## Sheets that contain titanium: density of states near the Fermi level and layer spacing

The table below lists the density of states near the Fermi level and layer spacing of 9 sheets that contain titanium, calculated with PBE+D3(BJ) in GPAW 26.7.0.

```
crystal                       form  DOS within 0.2 eV of the Fermi level (states/eV per atom)  layer spacing (Å)
TiS2                      4 layers                                                       0.16               5.57
TiMoS4                    2 layers                                                       0.55               5.85
TiSeS      turned 180°, Se over Se                                                       0.25               5.89
TiSnSe4                   3 layers                                                       0.26               5.99
TiSn2Se6                  2 layers                                                       0.24               5.99
TiTeS                     3 layers                                                       0.44               6.12
TiSe2         parallel, Se over Ti                                                       0.29               6.18
ZrTiP2Cl2                 2 layers                                                       0.15               7.29
ZrTiBr2    turned 180°, Br over Ti                                                       0.60               9.32
```

In this set of crystals, the density of states near the Fermi level does not follow the layer spacing in any clear way. Although the layer spacing of TiMoS4 (5.85 Å) is close to that of TiSeS (5.89 Å), their density of states near the Fermi level differs clearly, at 0.55 states/eV per atom and 0.25 states/eV per atom. Of all entries, ZrTiBr2 has the highest density of states near the Fermi level (0.60 states/eV per atom) and ZrTiP2Cl2 the lowest (0.15 states/eV per atom).